### Crystals that contain oxygen: band gaps

Calculated band gaps of 8 crystals that contain oxygen. Method LDA, program SIESTA 5.4.2. The structures used had been relaxed with PBEsol. Mean atomic mass: from the formula, not from the calculations.

```
crystal             band gap (eV)  mean atomic mass (u)
Ca2MnCoO6 (P4/mmm)           0.00                    29
TaAlO4 (P2/c)                3.52                    45
RbTaO3 (C2/m)                3.44                    63
Sc3Hf2N3O4 (Immm)            0.23                    50
HfO2 (rutile)                3.75                    70
MgZnO2 (I4_1/amd)            2.04                    30
Zr2Hf2SnO10 (R-3m)           2.78                    55
GaCu4AsO8 (I-4m2)            0.00                    38
```

Mostly, a crystal with a larger band gap also has a higher mean atomic mass. TaAlO4 and Zr2Hf2SnO10 go against this. TaAlO4 has the larger band gap (3.52 eV against 2.78 eV) but a lower mean atomic mass (45 u against 55 u).

Calculated with LDA, band gaps usually come out smaller than in measurements.